The table below lists the density and volume per atom of 11 crystals of space group Amm2 that contain oxygen. All values were calculated with SevenNet-l3i5 in SevenNet 0.13.0.

```
crystal       density (g/cm³)  volume per atom (Å³)
KLaZr2O6                 5.14                 14.76
ZrNbGe2O6                4.90                 14.40
NbWO5                    5.89                 14.37
KLaHf2O6                 7.41                 14.14
KLaSn2O6                 6.14                 13.84
K3Ta2NbB2O12             4.80                 13.58
BaTiO3                   5.71                 13.57
KTaO3                    6.78                 13.13
NaNbO3                   4.16                 13.08
KLaTi2O6                 4.98                 12.32
Hf3TiO8                  8.95                 11.00
```

Among the crystals in the table, KLaZr2O6 has the largest volume per atom, at 14.76 Å³, and Hf3TiO8 has the smallest volume per atom, at 11.00 Å³. The values given here reveal no systematic dependence of the volume per atom on the density.

For any crystal, density follows from two quantities: the mean atomic mass and the volume per atom. Dividing the former, in u, by the latter, in Å³, and multiplying by 1.6605 gives the density in g/cm³. On average, the volume per atom is 12.30 Å³ for the 3 crystals that contain titanium and 13.91 Å³ for the others. For the crystals KLaTi2O6 12.32 Å³, KLaZr2O6 14.76 Å³, KLaHf2O6 14.14 Å³, related by substitution of one element down a group of the periodic table, the volume per atom follows no monotonic course.

It should be recognized that such calculations cannot determine whether every crystal listed can actually be prepared. Several are known only from theory.